This table holds calculated mean nearest-neighbour distance, band gap and refractive index at 193 nm for 16 crystals that contain selenium. The method is r2SCAN, the program VASP 6.6.1.

```
crystal      structure  mean nearest-neighbour distance (Å)  band gap (eV)  refractive index at 193 nm
Sn3Te2Se        I4/mmm                                 3.07           0.00                       1.342
ZnPbSe2         P4/mmm                                 2.90           0.00                       1.115
Cd3Te2Se        I4/mmm                                 2.89           0.00                       1.102
Ag4TeSe2S3        C2/m                                 2.66           0.00                       1.287
Mg4Se3O          Pm-3m                                 2.62           2.11                       3.108
SnSe2             Pbcn                                 2.60           0.00                       0.936
Cu4TeSe5          I4/m                                 2.57           0.00                       1.229
ZnWSe4            Pnc2                                 2.49           0.00                       1.874
Mg5HgSe2S4        P3m1                                 2.48           1.65                       2.692
CdCu2GeSe4       I-42m                                 2.44           0.15                       2.114
Cu2ZnSnSe4       I-42m                                 2.44           0.00                       2.307
AlAgSe2           Amm2                                 2.43           0.00                       2.216
Mg3ZnSe2S2        Cmm2                                 2.43           3.01                       2.555
Cu2SiSe3            Cc                                 2.32           0.69                       2.457
CuBSeS             P-4                                 2.08           1.84                       2.781
CuBSeS      I2_12_12_1                                 2.07           1.85                       2.808
```

The refractive index at 193 nm is highest for Mg4Se3O and lowest for SnSe2, at 3.108 and 0.936. As a rule, where the refractive index at 193 nm is higher, the band gap is larger too. Compare Cu2ZnSnSe4 with CdCu2GeSe4: refractive index at 193 nm 2.307 against 2.114, band gap 0.00 eV against 0.15 eV. The refractive index at 193 nm of Cu2ZnSnSe4 is higher, and still its band gap is smaller. Averaged over the 4 crystals that contain tellurium, the refractive index at 193 nm is 1.240, against 2.247 for the others. Such calculations leave open whether all of these crystals can be made. Several exist only on paper.